Table of surface energy and density of states near the Fermi level for films with (11-20) faces

For 10 films with (11-20) faces, I ran PBEsol calculations in the unnamed plane-wave code and collected the surface energy and density of states near the Fermi level in the table below.

| crystal | crystal structure | film | surface energy (J/m²) | DOS within 0.2 eV of the Fermi level (states/eV per atom) |
|---|---|---|---|---|
| PdTe(11-20) | NiAs type | 10.4 Å | 0.663 | 0.58 |
| Si2Ge3C(11-20) | P3m1 | 7.4 Å | 0.955 | 0.24 |
| HfCu2P2(11-20) | P-3m1 | 9.4 Å | 1.393 | 0.19 |
| Al6NiCuPt2(11-20) | P3m1 | 6.2 Å | 1.582 | 0.41 |
| TaGe2(11-20) | P6_222 | 6.6 Å | 1.753 | 0.50 |
| ZnBe6Ni(11-20) | R-3m | 7.3 Å | 1.853 | 0.27 |
| HfTiNbN3(11-20) | P3m1 | 9.3 Å | 2.696 | 0.48 |
| VMoN2(11-20) | P-6m2 | 7.0 Å | 2.930 | 0.55 |
| ZrTiC2(11-20) | R-3m | 6.4 Å | 3.432 | 0.23 |
| Hf2Ti2C3N(11-20) | R-3m | 4.7 Å | 3.669 | 0.43 |

The density of states near the Fermi level does not follow the surface energy in any clear way across these crystals. Of these crystals, 3 contain nitrogen. Their mean density of states near the Fermi level is 0.49 states/eV per atom, while the others have a mean of 0.35 states/eV per atom. The density of states near the Fermi level ranges from 0.19 states/eV per atom for HfCu2P2(11-20) up to 0.58 states/eV per atom for PdTe(11-20).